### A table of effective hole mass and mean nearest-neighbour distance for crystals that contain zirconium

The table below lists the effective hole mass and mean nearest-neighbour distance of 8 crystals that contain zirconium, all calculated with PBEsol in the unnamed plane-wave code.

```json
[
  {"crystal": "ZrHfSi2C4", "structure": "Cm", "hole mass (mₑ)": 2.0, "mean nearest-neighbour distance (Å)": 1.954},
  {"crystal": "Mg2ZrO4", "structure": "I-42d", "hole mass (mₑ)": 1.7, "mean nearest-neighbour distance (Å)": 1.969},
  {"crystal": "ZrHfTi2O8", "structure": "Pmm2", "hole mass (mₑ)": 1.8, "mean nearest-neighbour distance (Å)": 1.978},
  {"crystal": "Zr3GeO8", "structure": "Cmmm", "hole mass (mₑ)": 1.9, "mean nearest-neighbour distance (Å)": 1.988},
  {"crystal": "ZrHf3O8", "structure": "P1", "hole mass (mₑ)": 1.9, "mean nearest-neighbour distance (Å)": 2.060},
  {"crystal": "ZrHfTi2Pb4O12", "structure": "I4mm", "hole mass (mₑ)": 0.5, "mean nearest-neighbour distance (Å)": 2.062},
  {"crystal": "Zr2Pb3O7", "structure": "I4/mmm", "hole mass (mₑ)": 0.5, "mean nearest-neighbour distance (Å)": 2.188},
  {"crystal": "Zr4Hf2Ni3Pt3Ge6", "structure": "P-4m2", "hole mass (mₑ)": 0.5, "mean nearest-neighbour distance (Å)": 2.575}
]
```

As a rule, though not without exceptions, the mean nearest-neighbour distance is smaller where the effective hole mass is larger. The rule does not hold for every pair. ZrHf3O8 has a larger effective hole mass than Mg2ZrO4 (1.9 mₑ against 1.7 mₑ), yet a larger mean nearest-neighbour distance (2.060 Å against 1.969 Å). Of all the crystals listed, Zr4Hf2Ni3Pt3Ge6 has the largest mean nearest-neighbour distance (2.575 Å) and ZrHfSi2C4 the smallest mean nearest-neighbour distance (1.954 Å).